Table of mean nearest-neighbour distance, surface energy and work function, films with (010) faces that contain phosphorus

The table lists mean nearest-neighbour distance, surface energy and work function for 6 films with (010) faces that contain phosphorus, calculated with r2SCAN in VASP 6.6.1.

```
crystal,crystal structure,film,mean nearest-neighbour distance (Å),surface energy (J/m²),work function (eV)
TaNbAsP(010),Imm2,6.8 Å,2.50,2.56,4.80
TaNbP2(010),Pmm2,14.9 Å,2.49,2.81,4.69
TaNb3As2P2(010),Cm,8.4 Å,2.49,2.61,4.61
TiMoP2(010),Imm2,4.9 Å,2.39,2.59,4.45
MoAsP(010),Cmc2_1,11.5 Å,2.37,1.07,4.84
MoP2(010),Cmc2_1,11.1 Å,2.26,1.38,4.87
```

Surface energy and work function tend to move in opposite directions: where surface energy is higher, work function is usually smaller. An exception: TaNbP2(010) has a higher surface energy than TiMoP2(010) (2.81 J/m², 2.59 J/m²), while its work function of 4.69 eV is larger than the 4.45 eV of TiMoP2(010). The largest work function in the table belongs to MoP2(010) (4.87 eV), the smallest to TiMoP2(010) (4.45 eV).